The table below lists the distance to the site's neighbours, substitution energy and change in volume per atom of 9 zinc-doped crystals, all calculated with PET-OMat-S in UPET.

| crystal | crystal structure | defect | mean distance to neighbours (Å) | substitution energy (eV) | change in volume (%) |
|---|---|---|---|---|---|
| GaAlP2 | I-42d | Zn-doped, cell of 32 atoms | 2.3753 | 1.1 | 0.03 |
| Ga8SbAs7 | R3m | Zn-doped, cell of 48 atoms | 2.4839 | 0.4 | -0.22 |
| Al3Cu2 | P-3m1 | Zn-doped, +1.6% biaxial strain in the (0001) plane, cell of 45 atoms | 2.7545 | 0.0 | -0.11 |
| Ag | fcc | Zn-doped, cell of 27 atoms | 2.9067 | -0.2 | -0.61 |
| SiB3 | Imma | Zn-doped, cell of 64 atoms | 2.1019 | 3.4 | 1.66 |
| HfAl3 | I4/mmm | Zn-doped, cell of 32 atoms | 2.8924 | 0.2 | -0.16 |
| SrAl2Si2 | P-3m1 | Zn-doped, cell of 30 atoms | 2.5683 | 0.4 | -0.01 |
| Al4Co2NiIr | P4/mmm | Zn-doped, cell of 32 atoms | 2.7174 | 1.5 | 1.33 |
| Al7As4P3 | C2 | Zn-doped, cell of 28 atoms | 2.4352 | 1.1 | 0.17 |

As a rule, crystals with a larger change in volume per atom also have a higher substitution energy, though there are exceptions. Compare Zn-doped Al3Cu2 with Zn-doped Ga8SbAs7. Although Zn-doped Al3Cu2 has the larger change in volume per atom of the two (-0.11 % and -0.22 %), its substitution energy of 0.0 eV is lower than the 0.4 eV of Zn-doped Ga8SbAs7. The change in volume per atom ranges from -0.61 % for Zn-doped Ag up to 1.66 % for Zn-doped SiB3.